Results for crystals of space group P4/mmm: mean nearest-neighbour distance and elastic constant C11

For 12 crystals of space group P4/mmm, mean nearest-neighbour distance and elastic constant C11 were calculated with PET-MAD-S 1.6 using UPET. The results are given below.

| crystal | mean nearest-neighbour distance (Å) | C11 (GPa) |
|---|---|---|
| Al5InN6 | 1.99 | 534 |
| TiVCN | 2.10 | 448 |
| Sc2AlN3 | 2.12 | 456 |
| NbSF2 | 2.12 | 246 |
| HfWC2 | 2.23 | 478 |
| ZrSiN2 | 2.23 | 350 |
| Rb2NaBiF6 | 2.36 | 121 |
| VZn6Mo | 2.67 | 204 |
| Al5PtW2 | 2.73 | 264 |
| CdHgS2 | 2.74 | 113 |
| Ca2SnPCl3 | 2.80 | 90 |
| GaBi | 3.29 | 84 |

- Mean nearest-neighbour distance ranges from 1.99 Å for Al5InN6 to 3.29 Å for GaBi.
- On the whole, mean nearest-neighbour distance decreases as elastic constant C11 increases. Entries with a higher elastic constant C11 mostly show a smaller mean nearest-neighbour distance.
- HfWC2 and TiVCN deviate from this tendency. HfWC2 has the higher elastic constant C11 of the two (478 GPa against 448 GPa), yet its mean nearest-neighbour distance is larger than that of TiVCN (2.23 Å against 2.10 Å).